The table lists the maximum shift of a host atom and defect formation energy of 12 hydrogen interstitials in crystals that contain nitrogen, calculated with SevenNet-0 in SevenNet.

| crystal | crystal structure | defect | max. shift of a host atom (Å) | defect formation energy (eV) |
|---|---|---|---|---|
| MgRuN2 | R3m | H interstitial, cell of 29 atoms | 0.44 | -0.7 |
| Ta4Co2N | Fd-3m | H interstitial, cell of 29 atoms | 0.15 | -0.6 |
| ScGaN2 | Cm | H interstitial, +1% biaxial strain in the (11-20) plane, cell of 33 atoms | 0.93 | 0.2 |
| Al3GaIn2N6 | P3m1 | H interstitial, cell of 37 atoms | 0.23 | 0.4 |
| ZrN | I4/mmm | H interstitial, −3% biaxial strain in the (001) plane, cell of 33 atoms | 0.23 | 0.6 |
| Ta2N | P-31m | H interstitial, cell of 28 atoms | 0.05 | 0.6 |
| Ga3InN4 | P3m1 | H interstitial, cell of 33 atoms | 0.25 | 0.8 |
| Hf5CN4 | I4/m | H interstitial, cell of 31 atoms | 0.17 | 1.1 |
| YScInN3 | Imm2 | H interstitial, cell of 31 atoms | 0.33 | 1.1 |
| BN | wurtzite | H interstitial, cell of 37 atoms | 0.34 | 1.5 |
| ScAlN2 | R-3m | H interstitial, cell of 29 atoms | 0.16 | 1.6 |
| GaN | zinc blende | H interstitial, cell of 33 atoms | 0.18 | 1.8 |

Sorting by maximum shift of a host atom does not bring the defect formation energy into any clear order. Of all the entries, the H interstitial in ScGaN2 has the largest maximum shift of a host atom, at 0.93 Å. The smallest maximum shift of a host atom, 0.05 Å, is found for the H interstitial in Ta2N. Of the entries, 3 contain scandium. Their mean maximum shift of a host atom is 0.47 Å, compared with 0.23 Å for the others. All defects are neutral. Their energies refer to atoms exchanged with the pure elements.